### Data on band gaps for crystals that contain gallium

Listed below are 12 crystals that contain gallium with their band gaps, as obtained from PBE calculations in FLEUR MaX-R8.1. All structures had been relaxed with PBEsol before these calculations. The mean atomic mass derives from the composition alone and was not part of the calculations.

| crystal | structure | mean atomic mass (u) | band gap (eV) |
|---|---|---|---|
| GaAl3N4 | Pm-3m | 26 | 1.87 |
| AlGaO3 | R-3 | 29 | 4.16 |
| Sc4AlGaN6 | Cmmm | 30 | 0.35 |
| ScAlGaN3 | Imm2 | 31 | 1.67 |
| LiGaS2 | P3m1 | 35 | 0.66 |
| Ga2CO | P-6m2 | 42 | 0.00 |
| Al2GaAs2P | P3m1 | 51 | 1.33 |
| Ga2AsP | P3m1 | 61 | 0.90 |
| GaInP2 | R3m | 62 | 0.74 |
| Mn2GaCo4Sn | R-3m | 67 | 0.00 |
| GaInAs2 | R3m | 84 | 0.00 |
| AlGaIn2Sb2As2 | Pmm2 | 90 | 0.00 |

Crystals with a larger band gap tend to have a lower mean atomic mass. An exception is Al2GaAs2P: its band gap is larger than that of Sc4AlGaN6 (1.33 eV against 0.35 eV), but its mean atomic mass is higher (51 u against 30 u). For the 6 entries that contain aluminium, the mean band gap is 1.56 eV, compared with 0.38 eV for all other entries.